**Computed band gap and ionisation energy for films with (11-20) faces**

The table lists the band gap and ionisation energy of 15 films with (11-20) faces. All values were calculated with PBEsol in Quantum ESPRESSO.

```
crystal              crystal structure                    film  band gap (eV)  ionisation energy (eV)
Al2GaInSb4(11-20)                  R3m                  11.0 Å           0.49                    4.72
In5Sb3AsP(11-20)                   R3m                   6.7 Å           0.28                    4.79
Mg3ZnSe4(11-20)                   R-3m                   9.6 Å           0.74                    4.90
BaSrZnAs2(11-20)                  P3m1                   4.4 Å           0.26                    3.04
Al5Sb4As(11-20)                    R3m                   8.6 Å           0.70                    4.97
Ga5In3As2N10(11-20)                  –  8 Å, As at the surface           1.19                    5.10
SrCa3O4(11-20)                    R-3m                   5.2 Å           1.40                    3.20
ZrSiC2(11-20)                      R3m                   8.2 Å           0.75                    3.74
MgZnTe2(11-20)                    P3m1                   4.4 Å           2.83                    5.84
AlGa3AsP3(11-20)                   R3m                   7.8 Å           1.09                    5.36
MgZn2O3(11-20)                    P3m1                   6.5 Å           1.85                    5.75
GaIn2P3(11-20)                    P3m1                  10.1 Å           1.00                    5.23
ZnCdHgS3(11-20)                   P3m1                   8.0 Å           1.42                    5.89
InAgGe2O6(11-20)                   R-3                  10.4 Å           1.23                    6.91
AlAuO2(11-20)                     R-3m                   4.3 Å           0.82                    4.80
```

The band gap and the ionisation energy tend to rise together. There may be exceptions. Not every pair follows the trend. For SrCa3O4(11-20), the band gap is 1.40 eV and the ionisation energy is 3.20 eV. For Al5Sb4As(11-20), they are 0.70 eV and 4.97 eV. So SrCa3O4(11-20) has the larger band gap but the lower ionisation energy.